**Table of volume per atom and formation energy for crystals of space group P4/mmm**

CP2K was used with PBE to calculate the volume per atom and formation energy of 6 crystals of space group P4/mmm. The table gives the results. The column of mean atomic mass is not output of the calculations. It is taken from the formula.

```
crystal    mean atomic mass (u)  volume per atom (Å³)  formation energy (eV/atom)
NbAlMo2                      78                  16.4                       -0.06
TlBiSeS                     131                  27.9                       -0.25
TiPtSi2                      75                  14.4                       -0.54
Sr2NbPbO6                    57                  15.4                       -2.23
BaZrSeO2                     68                  20.3                       -2.51
CaZr2ZnO6                    38                  14.2                       -2.52
```

The volume per atom ranges from 14.2 Å³ for CaZr2ZnO6 to 27.9 Å³ for TlBiSeS. Where the mean atomic mass is higher, the volume per atom is mostly larger too. Check NbAlMo2 and BaZrSeO2 for yourself. NbAlMo2 has the higher mean atomic mass (78 u, against 68 u for BaZrSeO2), yet its volume per atom (16.4 Å³) is smaller than that of BaZrSeO2 (20.3 Å³).

Expect slightly low densities from PBE. It usually gives volumes slightly larger than measured. Some of these crystals exist only on paper. Calculations of this kind do not show which can be made.